Crystals of space group R3m that contain phosphorus: band gaps

Using ABINIT and PBE, I worked out the band gaps of 11 crystals of space group R3m that contain phosphorus. The results are gathered in the table. Unlike the other values, the mean atomic mass comes straight from the chemical formula.

| crystal | mean atomic mass (u) | band gap (eV) |
|---|---|---|
| Ga2SbP | 73.0 | 0.00 |
| In5Sb2As2P | 99.8 | 0.00 |
| AlB3As2P2 | 33.9 | 0.00 |
| InB3P4 | 33.9 | 0.00 |
| Al4AsP2N | 32.4 | 0.00 |
| AlGaIn2P4 | 56.3 | 0.82 |
| Ga3InP4 | 56.0 | 0.87 |
| Ga5AsP4 | 54.7 | 1.08 |
| Al3Ga2AsP4 | 41.9 | 1.50 |
| Al4GaP5 | 33.3 | 1.57 |
| AlGa3P4 | 45.0 | 1.61 |

The mean atomic mass tells me little about the band gap here. The two do not seem to be related in any clear way. Splitting the table in two, I get a mean band gap of 1.06 eV for the 7 crystals that contain gallium and of 0.00 eV for the rest. Nearly equal mean atomic masses need not mean similar band gaps. InB3P4 has 33.9 u and 0.00 eV, Al4GaP5 has 33.3 u and 1.57 eV.